We used the unnamed code with r2SCAN to calculate the elastic constant C44, product of resistivity and mean free path and elastic constant C12 of 11 crystals of two elements. The table shows the values.

```
crystal  structure  C44 (GPa)  resistivity × mean free path (×10⁻¹⁶ Ω m²)  C12 (GPa)
AlRh     NiAs type         60                                        7.52      102.8
TiMo2       I4/mmm         69                                        7.77       96.0
LiCu2       P6/mmm          5                                        8.33       75.9
NbMo2       I4/mmm         83                                        8.57      144.4
TiIr3       I4/mmm        224                                        9.22      232.8
NbC      NiAs type         75                                        9.99      179.8
LaS      rock salt         25                                       11.30       26.2
LaAg     CsCl type         22                                       12.29       49.1
SrCd     CsCl type         22                                       13.81       19.3
PtSn2     fluorite         25                                       14.61       84.6
GaCo     CsCl type        125                                       15.78      172.4
```

Across the table, the elastic constant C12 does not predict the product of resistivity and mean free path in any clear way. Of all entries, GaCo has the largest product of resistivity and mean free path (15.78 ×10⁻¹⁶ Ω m²). AlRh has the smallest (7.52 ×10⁻¹⁶ Ω m²).